We calculated the band gap, energy above the bulk and density of states near the Fermi level of 6 single layers with rVV10, using Quantum ESPRESSO. The results are summarized in the table.

```
crystal	band gap (eV)	energy above the bulk (J/m²)	DOS within 0.2 eV of the Fermi level (states/eV per atom)
ZrHfTe2Se2	0.00	0.399	0.15
TiSnSe4	0.00	0.412	0.26
TaS2	0.00	0.476	0.83
SiSnTe	0.00	0.560	0.46
CdGeSe3	0.00	0.586	0.53
Ti2PbBiO6	0.00	0.669	0.69
```

Crystals with a higher energy above the bulk tend to have a higher density of states near the Fermi level as well. For CdGeSe3 and TaS2, the relation is reversed. The energy above the bulk of CdGeSe3 is higher (0.586 J/m² against 0.476 J/m²), but its density of states near the Fermi level is lower (0.53 states/eV per atom against 0.83 states/eV per atom). Of the crystals listed, 3 contain selenium. Their mean energy above the bulk is 0.466 J/m², compared with 0.568 J/m² for the others.